Below are the maximum atomic spin moments for 10 crystals that contain iron, calculated with WC as implemented in GPAW. These calculations start from structures that had already been relaxed with PBE. Unlike the other columns, the mean atomic mass is simply worked out from the formula.

| crystal | structure | mean atomic mass (u) | max. spin moment of an atom (μB) |
|---|---|---|---|
| FeNiGe2 | Pmc2_1 | 64.95 | 1.12 |
| Fe2P | P4/nmm | 47.55 | 1.67 |
| Na4ZnFe3As4 | Pmm2 | 52.05 | 2.43 |
| Fe2Sb | P4/nmm | 77.82 | 2.45 |
| TlFeO3 | R-3c | 61.64 | 2.74 |
| Fe2PbAs2H2O10 | C2/m | 37.10 | 3.68 |
| CrFeO3 | R-3 | 31.17 | 3.70 |
| ScFeBi2O6 | Cm | 61.48 | 3.83 |
| Li2MnFeAs2O8 | Pmc2_1 | 28.75 | 4.38 |
| Li4Mn3FeAs4O16 | Pm | 28.72 | 4.39 |

Li4Mn3FeAs4O16 has the largest maximum atomic spin moment in the table at 4.39 μB, while FeNiGe2 has the smallest at 1.12 μB. As a rough rule in this table, the maximum atomic spin moment is smaller for crystals whose mean atomic mass is higher, although not every pair follows it. The trend breaks for TlFeO3 relative to Fe2P, where a higher mean atomic mass (61.64 u rather than 47.55 u) comes with a maximum atomic spin moment that is larger, namely 2.74 μB rather than 1.67 μB.